Crystals that contain aluminium: computed density, mean nearest-neighbour distance and band gap

For 9 crystals that contain aluminium, the density, mean nearest-neighbour distance and band gap were computed with PBE+D3(BJ) in VASP. The table shows them. For completeness: the mean atomic mass is derived from the formula alone. PBE+D3(BJ) usually gives band gaps smaller than the measured values.

| crystal | mean atomic mass (u) | density (g/cm³) | mean nearest-neighbour distance (Å) | band gap (eV) |
|---|---|---|---|---|
| AlAsTe2Se2 (P-6m2) | 86 | 6.08 | 2.733 | 0.00 |
| AlAuCl4 (R-3m) | 61 | 4.79 | 2.575 | 0.00 |
| Al2B2Sb3P (P-6m2) | 59 | 4.85 | 2.451 | 0.00 |
| AlBiS3 (P3m1) | 66 | 4.67 | 2.429 | 1.54 |
| Zn2Al2S5 (P-3m1) | 38 | 3.74 | 2.415 | 0.37 |
| AlBSb2 (Amm2) | 70 | 5.39 | 2.392 | 0.00 |
| AlBP2 (P-4m2) | 25 | 2.66 | 2.104 | 0.61 |
| AlN (rock salt) | 20 | 4.15 | 2.017 | 4.68 |
| Al3GaB4N8 (Pmm2) | 19 | 2.96 | 1.577 | 2.24 |

As a tendency, a larger mean nearest-neighbour distance goes with a smaller band gap. Compare AlBiS3 with AlBSb2: mean nearest-neighbour distance 2.429 Å against 2.392 Å, band gap 1.54 eV against 0.00 eV. The mean nearest-neighbour distance of AlBiS3 is larger, and still its band gap is larger.